The following table gives calculated lattice parameter c, minimum direct gap and mean nearest-neighbour distance for 8 crystals of space group I4/mcm. The calculations used vdW-DF-cx as implemented in SIESTA 5.4.2.

```
crystal   c (Å)  minimum direct gap (eV)  mean nearest-neighbour distance (Å)
AlGaO3    6.884                    0.418                                 1.90
LuAlO3    7.411                    3.850                                 1.96
YAlO3     7.468                    3.612                                 1.97
LaAlO3    7.620                    3.583                                 2.03
LuYO3     8.245                    1.951                                 2.18
LaLuO3    8.434                    2.280                                 2.22
CsPbF3    9.827                    3.112                                 2.58
AgAuF4   10.870                    0.690                                 2.07
```

Knowing the lattice parameter c of one of these crystals gives little indication of its minimum direct gap.